## Calculated shear modulus, density and formation energy for crystals of space group Amm2

Using PET-OMat-S in UPET, we computed the shear modulus, density and formation energy of 17 crystals of space group Amm2. The table summarizes these results. Unlike the other columns, the mean atomic mass comes from the formula.

| crystal | shear modulus (GPa) | density (g/cm³) | formation energy (eV/atom) | mean atomic mass (u) |
|---|---|---|---|---|
| Al11Cd | 17 | 3.3 | 0.057 | 34.10 |
| Mg4SiGe3 | 18 | 3.7 | 0.002 | 42.90 |
| In4Sb3P | 19 | 5.2 | -0.107 | 106.94 |
| Ca2CuGe | 20 | 3.6 | -0.388 | 54.08 |
| Si3Ge3SnC | 24 | 4.7 | 0.413 | 54.11 |
| Ti3Ga2Cu3B | 29 | 6.5 | -0.163 | 53.83 |
| Al4SbAsP2 | 37 | 3.2 | -0.420 | 45.82 |
| AgAu2PdPt2 | 41 | 16.7 | -0.018 | 166.40 |
| Ti2TaNiPd2Ge3 | 58 | 9.2 | -0.556 | 85.12 |
| FeNi3Si2 | 60 | 7.3 | -0.334 | 48.02 |
| Ti2AlCo2Ir | 72 | 8.8 | -0.512 | 72.13 |
| Fe3CoNi2P3 | 80 | 7.3 | -0.495 | 48.53 |
| Zr3Ta3Ga4 | 89 | 10.0 | -0.354 | 109.54 |
| TaNb2C3 | 92 | 9.5 | -0.168 | 67.13 |
| Ti6BC3 | 135 | 5.1 | -0.541 | 33.40 |
| FeCoB2 | 145 | 7.2 | -0.362 | 34.10 |
| TaNb4N5 | 214 | 9.3 | -1.159 | 62.26 |

Crystals with a higher formation energy tend to have a lower shear modulus. The trend is not strict. An exception appears for FeCoB2 and Ti2TaNiPd2Ge3. Their formation energies are -0.362 eV/atom and -0.556 eV/atom, so the formation energy of FeCoB2 is higher. Their shear moduli are 145 GPa and 58 GPa, so the shear modulus of FeCoB2 is higher.